The 8 crystals of space group R-3 that contain oxygen in the table were treated with vdW-DF-cx in SIESTA, and their minimum direct gap, density and lattice parameter a are given as calculated.

| crystal | minimum direct gap (eV) | density (g/cm³) | a (Å) |
|---|---|---|---|
| TaSn2BiO6 | 2.05 | 8.204 | 6.1852 |
| SrTiO3 | 3.72 | 4.615 | 5.3879 |
| LiTaO3 | 4.45 | 7.016 | 5.2143 |
| MgTiO3 | 3.64 | 3.835 | 5.0868 |
| LiAsO3 | 3.23 | 4.360 | 4.9111 |
| BaTiO3 | 3.61 | 5.428 | 5.4390 |
| LiVO3 | 2.61 | 3.600 | 4.9087 |
| LiNbO3 | 3.85 | 4.411 | 5.2119 |

Crystals with a higher density tend to have a larger lattice parameter a as well. LiTaO3 is an exception: its density is higher than that of SrTiO3 (7.016 g/cm³ against 4.615 g/cm³), yet its lattice parameter a is smaller (5.2143 Å against 5.3879 Å).